## Maximum zone-centre phonon frequency without LO shift, formation energy and density calculated for crystals of 5 elements

The table below gives the maximum zone-centre phonon frequency without LO shift, formation energy and density of 8 crystals of 5 elements. All values were obtained from PET-MAD-S 1.6 calculations carried out in UPET. It should be borne in mind that some of these crystals are purely hypothetical, and calculations of this type do not reveal which of them can be made.

| crystal | structure | max. phonon at Γ, no LO shift (cm⁻¹) | formation energy (eV/atom) | density (g/cm³) |
|---|---|---|---|---|
| Al5Ga2InAs6N2 | Pm | 658 | -0.520 | 4.58 |
| Lu4AlGaIn4N10 | Pm | 622 | -0.933 | 9.64 |
| ZnCu5BiAsP2 | Amm2 | 333 | 0.151 | 7.52 |
| AlGa3In4SbN7 | Pm | 705 | -0.295 | 6.43 |
| Al2GaIn5Sb2N6 | Pm | 728 | -0.387 | 6.21 |
| ZrZnCu2Se3S | P1 | 355 | -0.815 | 5.18 |
| ZnCu2SnSe3S | Cm | 294 | -0.507 | 5.40 |
| Hf2Ti3SiCN3 | Imm2 | 642 | -1.308 | 7.53 |

The data show no consistent trend linking the formation energy to the density. A similar density does not imply a similar formation energy: ZnCu5BiAsP2 and Hf2Ti3SiCN3, at 7.52 g/cm³ and 7.53 g/cm³, have formation energies of 0.151 eV/atom and -1.308 eV/atom respectively.